Below you find the gap between filled and empty levels and outward shift of the neighbours for 11 silicon vacancies in crystals that contain nitrogen. The numbers are calculated values. We used r2SCAN in VASP.

```
crystal     crystal structure                                      defect  gap between filled and empty levels (eV)  mean outward shift of neighbours (Å)
Si3GeSn2N8                 Pm  Si vacancy (site 2 of 3), cell of 27 atoms                                     0.000                                   0.3
Si5GeN8                    Pm  Si vacancy (site 2 of 5), cell of 27 atoms                                     0.000                                   0.1
LiSi2N3                Cmc2_1                Si vacancy, cell of 35 atoms                                     0.347                                   0.2
Si3Ge2SnN8                 C2  Si vacancy (site 2 of 2), cell of 27 atoms                                     0.490                                   0.1
Si3N4                   I-43d                Si vacancy, cell of 27 atoms                                     0.504                                   0.1
BaSi6N8O                 Imm2  Si vacancy (next to 4 N), cell of 31 atoms                                     0.516                                   0.2
ZrSi5N8                   I-4  Si vacancy (site 1 of 2), cell of 27 atoms                                     0.600                                  -0.1
Zn4Si3GeN8                 P1  Si vacancy (site 2 of 3), cell of 31 atoms                                     0.611                                   0.3
Ge2SiN4                 I-42d                Si vacancy, cell of 27 atoms                                     0.776                                   0.1
Si5SnN8                    Pm  Si vacancy (site 2 of 5), cell of 27 atoms                                     2.192                                   0.0
BeSiN2                  I-42d                Si vacancy, cell of 31 atoms                                     3.663                                   0.6
```

The Si vacancy in ZrSi5N8 and the Si vacancy in Zn4Si3GeN8 have nearly the same gap between filled and empty levels, 0.600 eV and 0.611 eV. Their outward shift of the neighbours differs clearly: -0.1 Å against 0.3 Å. In this table, the gap between filled and empty levels and the outward shift of the neighbours show no clear relation.